Table of volume per atom, density and formation energy for crystals of space group C2/m that contain nitrogen

For 10 crystals of space group C2/m that contain nitrogen, the volume per atom, density and formation energy were calculated with SevenNet-0 using SevenNet 0.13.0, and the results are collected below.

```
crystal    volume per atom (Å³)  density (g/cm³)  formation energy (eV/atom)
As4N3F3                    13.6             4.88                      -0.345
YScInN3                    13.2             6.11                      -1.145
YSc2In2N5                  12.8             6.21                      -1.007
AlIn6N7                    12.7             7.63                       0.097
Ga2InN3                    11.2             7.33                       0.066
YGa6InN8                   11.1             6.88                      -0.200
Sc5AlN6                    11.0             4.22                      -1.798
Sc4AlN5                    10.9             4.22                      -1.774
YScGa6N8                   10.8             6.40                      -0.495
ScB2N3                      9.1             3.29                      -1.243
```

In general, where the density is higher, the formation energy is higher too, with some exceptions. YSc2In2N5 and As4N3F3 go against this: YSc2In2N5 has a density of 6.21 g/cm³ and As4N3F3 one of 4.88 g/cm³, but the formation energy is -1.007 eV/atom for YSc2In2N5 and -0.345 eV/atom for As4N3F3, so that of YSc2In2N5 is lower. The highest formation energy belongs to AlIn6N7, and the lowest to Sc5AlN6.